Below are 7 sheets that contain sulfur. The columns give their density of states near the Fermi level and work function. These values come from LDA calculations in GPAW. The crystal structures were relaxed beforehand with rev-vdW-DF2.

```
crystal            form  DOS within 0.2 eV of the Fermi level (states/eV per atom)  work function (eV)
Ti2W2Te7S  single layer                                                      0.610                5.06
HfVTe2S2   single layer                                                      0.685                5.28
NbS2           5 layers                                                      0.919                6.37
Ga2FeS4        2 layers                                                      0.669                4.36
MnSeS      single layer                                                      0.466                5.60
HfCrTe2S2  single layer                                                      0.406                5.43
NiSBr          2 layers                                                      0.627                5.67
```

The work function ranges from 4.36 eV to 6.37 eV. The low end is Ga2FeS4. The high end is NbS2. There is no clear trend of the density of states near the Fermi level with the work function in this table.